This page lists the gap between filled and empty levels and maximum atomic spin moment of 6 point defects in crystals that contain fluorine. I calculated all values with HSE06@PBE in GPAW. Before these calculations, the structures had been relaxed with PBE+D3(BJ).

```
crystal,crystal structure,defect,gap between filled and empty levels (eV),max. spin moment of an atom (μB)
PbF4,I4/mmm,"Pb vacancy, cell of 24 atoms",3.2,0.787
SbAsF6,Pm,"Si-doped, cell of 32 atoms",3.2,0.349
SbOF,Pnma,"F vacancy, cell of 23 atoms",1.5,0.275
Mg3Cl5F,P3m1,"Cl interstitial, cell of 37 atoms",2.2,0.249
AsPN2F4,Cm,"C-doped, cell of 24 atoms",2.5,0.244
BiF5,I4/m,"F vacancy (1-fold site), cell of 23 atoms",1.5,0.212
```

Maximum atomic spin moment ranges from 0.212 μB for the F vacancy in BiF5 up to 0.787 μB for the Pb vacancy in PbF4. Crystals with a larger maximum atomic spin moment mostly have a larger gap between filled and empty levels as well, though not in every case. One case against the trend: for the F vacancy in SbOF the maximum atomic spin moment is 0.275 μB and the gap between filled and empty levels is 1.5 eV, for C-doped AsPN2F4 the maximum atomic spin moment is 0.244 μB and the gap between filled and empty levels is 2.5 eV. The larger maximum atomic spin moment here comes with the smaller gap between filled and empty levels.